We calculate the mean nearest-neighbour distance and band gap of 9 crystals of space group I4/mmm that contain carbon with WC in SIESTA, and the table below gives the results. Band gaps calculated with WC usually come out smaller than measured band gaps.

| crystal | mean nearest-neighbour distance (Å) | band gap (eV) |
|---|---|---|
| ZrHf2C3 | 2.307 | 0.0 |
| Hf2WC3 | 2.218 | 0.0 |
| Hf2TaC3 | 2.249 | 0.0 |
| LaC2 | 1.759 | 0.0 |
| Hf2VC3 | 2.157 | 0.0 |
| CaC2 | 1.709 | 1.0 |
| MgC2 | 1.590 | 1.2 |
| BaC2 | 1.846 | 1.4 |
| Li2CN2 | 1.581 | 3.9 |

Of all entries, ZrHf2C3 shows the largest mean nearest-neighbour distance (2.307 Å) and Li2CN2 the smallest mean nearest-neighbour distance (1.581 Å). Sorting the rows by band gap shows that the mean nearest-neighbour distance mostly drops along the way, so a larger band gap tends to mean a smaller mean nearest-neighbour distance. BaC2 and CaC2 go against this tendency: BaC2 has the larger band gap (1.4 eV against 1.0 eV), yet its mean nearest-neighbour distance is larger, 1.846 Å against 1.709 Å.